Calculations with SevenNet-0, performed in SevenNet 0.13.0, provide the outward shift of the neighbours, defect formation energy and maximum shift of a host atom of the 12 oxygen vacancies gathered in the following table.

```
crystal,crystal structure,defect,mean outward shift of neighbours (Å),defect formation energy (eV),max. shift of a host atom (Å)
Ti3Se2O4,C2,"O vacancy (site 2 of 3), cell of 26 atoms",-0.1,6.24,0.46
ZrO2,Pca2_1,"O vacancy (3-fold site), cell of 23 atoms",0.0,6.15,0.10
Mg2Zn2CdO5,R3m,"O vacancy (site 2 of 5), cell of 29 atoms",0.0,5.85,0.26
Zr2HfTiO8,Cmm2,"O vacancy (site 2 of 4), cell of 23 atoms",0.2,5.48,0.32
AlGaIn2O6,R3,"O vacancy (next to 1 Al and 1 Ga), cell of 39 atoms",0.3,4.62,0.34
Sr3Ti2O7,I4/mmm,"O vacancy (site 3 of 3), cell of 47 atoms",0.2,4.52,0.21
Mg4SiGeO8,P3m1,"O vacancy (site 3 of 4), cell of 27 atoms",-0.2,4.49,0.21
SiGeSnO6,P1,"O vacancy (site 5 of 6), cell of 26 atoms",-0.3,4.40,0.46
CaSO4,Cmcm,"O vacancy (site 2 of 2), cell of 35 atoms",-0.2,3.01,0.26
Mg2ZnCuO4,P-6m2,"O vacancy (next to 3 Cu and 2 Mg), cell of 31 atoms",0.0,2.41,0.13
CaCuO2,P4/mmm,"O vacancy, cell of 31 atoms",0.0,2.04,0.18
TaAsO5,Pnma,"O vacancy (site 4 of 4), cell of 27 atoms",0.0,2.00,2.56
```

The maximum shift of a host atom does not follow the outward shift of the neighbours in any recognizable way across these crystals. In terms of maximum shift of a host atom, the table spans from the O vacancy in ZrO2, at 0.10 Å, up to the O vacancy in TaAsO5, at 2.56 Å. The defect energies are for neutral defects, with atoms exchanged with the pure elements.